Density and volume per atom calculated for crystals that contain zirconium

This table reports the density and volume per atom of 20 crystals that contain zirconium, calculated with PET-OMAD-S using UPET.

```
crystal         structure  density (g/cm³)  volume per atom (Å³)
ZrHfTa2NbC5          Imm2            11.33                11.495
ZrIrSb       half-Heusler            10.79                20.790
ZrHf2TaSi4           Pmmm             9.14                16.846
ZrHfPb2O6             R3m             9.05                14.316
Zr3TaC4              Cmmm             8.57                12.181
ZrHf2MoSi4           Pmmm             8.28                16.455
ZrSb2                Fddd             8.22                22.528
Zr5Sb4           P6_3/mcm             8.09                21.509
ZrCo3B2            P6/mmm             8.01                10.013
ZrNbN2              P-3m1             7.93                11.108
ZrInC2               P2/m             7.24                13.190
ZrHfSi2            P4/mmm             7.21                18.765
Zr2Al3In3           P-4m2             6.54                19.299
ZrTiGe2              R-3m             6.49                18.195
Zr2SiC             Pmc2_1             6.45                14.315
Zr3C2                 R3m             6.40                15.443
KLaZr2O6           P4/mmm             5.39                14.073
Sr2ZrTiO6            I4/m             5.37                12.700
ZrBe                 C2/m             5.28                15.772
ZrSi2O6                C2             2.86                15.681
```

- No clear relation between the density and the volume per atom is apparent in this table.
- Mean atomic mass in u, divided by volume per atom in Å³ and multiplied by 1.6605, gives the density in g/cm³.
- The 3 crystals that contain tantalum have a mean density of 9.68 g/cm³, compared with 7.04 g/cm³ for the rest.